Let's start with the table. It has 11 films with (100) faces, and the surface energy and mean nearest-neighbour distance for each come from calculations with SevenNet-0 in SevenNet.

| crystal | crystal structure | film | surface energy (J/m²) | mean nearest-neighbour distance (Å) |
|---|---|---|---|---|
| BaNi2As2(100) | I4/mmm | 8.2 Å | 0.57 | 2.505 |
| Sc5InN6(100) | C2/m | 14.3 Å | 2.30 | 2.183 |
| Mg3Zn2O5(100) | C2/m | 8.6 Å | 2.30 | 2.006 |
| YInN2(100) | P4/nmm | 3.4 Å | 1.23 | 2.147 |
| MnFe6(100) | C2/m | 4.4 Å | 1.87 | 2.358 |
| LuC2(100) | I4/mmm | 8.8 Å | 0.95 | 1.660 |
| HfSi(100) | Pnma | 10.2 Å | 2.30 | 2.578 |
| BaSrZr2O6(100) | I-42m | 8.7 Å | 1.03 | 2.166 |
| TiIrO4(100) | Cmmm | 9.6 Å | 0.66 | 1.935 |
| Al5GaAs6(100) | C2/m | 20.0 Å | 0.22 | 2.575 |
| FeNiSiGe(100) | P2_1 | 4.5 Å | 0.83 | 2.350 |

If you try to match surface energy against mean nearest-neighbour distance, nothing systematic comes out here.